For 14 crystals of space group P6_3/mmc, the volume per atom and density given below were obtained from CHGNet 0.3.0 calculations carried out in the chgnet package. The mean atomic mass is included for reference. It is derived from the formula rather than from the calculations.

```
crystal    volume per atom (Å³)  mean atomic mass (u)  density (g/cm³)
LiBC                        7.8                    10            2.125
C                           5.7                    12            3.491
TiC                        12.1                    30            4.102
TiN                         9.8                    31            5.239
Ti4AlN3                    11.4                    33            4.725
CuScO2                     13.0                    35            4.475
Cr2AlC                     11.0                    36            5.373
ScZn4InO7                  12.8                    41            5.317
CrMoN2                      9.1                    44            8.008
NaNbS2                     18.1                    45            4.136
K3Sb                       43.9                    60            2.260
Mn3Ir                      11.8                    89           12.540
TaW3C2                     12.9                   126           16.222
Ir3Mo                      14.7                   168           19.002
```

Mean atomic mass and density are positively correlated in this set: crystals whose mean atomic mass is higher mostly have a higher density. Compared with TiN, K3Sb combines a higher mean atomic mass (60 u versus 31 u) with a lower density (2.260 g/cm³ versus 5.239 g/cm³), contrary to the tendency stated above.

Although the atoms of K3Sb are heavier, it is the less dense of the two, because they take up more room: a volume per atom of 43.9 Å³ against 9.8 Å³ for TiN. Since density is the mean atomic mass divided by the volume per atom, this accounts for the difference entirely. The tendency is also not followed by NaNbS2 relative to Cr2AlC. The mean atomic mass is higher for NaNbS2 (45 u) than for Cr2AlC (36 u), whereas the density is lower for NaNbS2 (4.136 g/cm³) than for Cr2AlC (5.373 g/cm³). NaNbS2 has heavier atoms than Cr2AlC but is nonetheless less dense. The reason is the volume per atom, which is 18.1 Å³ for NaNbS2 and 11.0 Å³ for Cr2AlC. The larger volume more than compensates for the heavier atoms.